### Crystals of space group P-62m, lattice parameter a, density and density of states near the Fermi level

Here are 12 crystals of space group P-62m. Their lattice parameter a, density and density of states near the Fermi level were calculated with WC in SIESTA 5.4.2. Mean atomic masses are from the formulas, not from the runs.

| crystal | mean atomic mass (u) | a (Å) | density (g/cm³) | DOS within 0.2 eV of the Fermi level (states/eV per atom) |
|---|---|---|---|---|
| Sc6FeSb2 | 63.23 | 7.574 | 4.94 | 1.0 |
| YGaPt | 117.90 | 7.310 | 10.17 | 0.7 |
| ZrNiSn | 89.54 | 6.885 | 8.43 | 0.6 |
| NbReSi | 102.40 | 6.847 | 11.48 | 0.7 |
| ZrAlNi | 58.97 | 6.807 | 6.25 | 0.5 |
| ZrNiCu | 71.15 | 6.664 | 8.12 | 0.7 |
| NbCrSi | 57.66 | 6.606 | 6.93 | 0.5 |
| Pt2Si | 139.41 | 6.533 | 15.95 | 0.2 |
| Pd2Si | 80.31 | 6.520 | 9.53 | 0.2 |
| Ni2Si | 48.49 | 6.442 | 7.49 | 0.4 |
| Sc3TiO6 | 27.87 | 6.304 | 3.32 | 0.5 |
| TaMo2N3 | 69.15 | 5.002 | 11.19 | 0.5 |

Where the density is higher, the mean atomic mass is mostly higher as well. Ni2Si breaks the pattern relative to Sc6FeSb2, with a higher density (7.49 g/cm³ vs 4.94 g/cm³) but a lower mean atomic mass (48.49 u vs 63.23 u). Sc6FeSb2 is less dense than Ni2Si even though its atoms are heavier, because they take up more room: 21.25 Å³ per atom against 10.74 Å³. Density is mean atomic mass over volume per atom, so the larger volume outweighs the extra mass. Another exception is TaMo2N3 against ZrNiSn. The density of TaMo2N3 is higher, 11.19 g/cm³ against 8.43 g/cm³, but its mean atomic mass of 69.15 u is lower than the 89.54 u of ZrNiSn. Density is mean atomic mass over volume per atom. The volume per atom is 17.63 Å³ for ZrNiSn and 10.26 Å³ for TaMo2N3, and that difference is large enough to make ZrNiSn less dense despite its heavier atoms.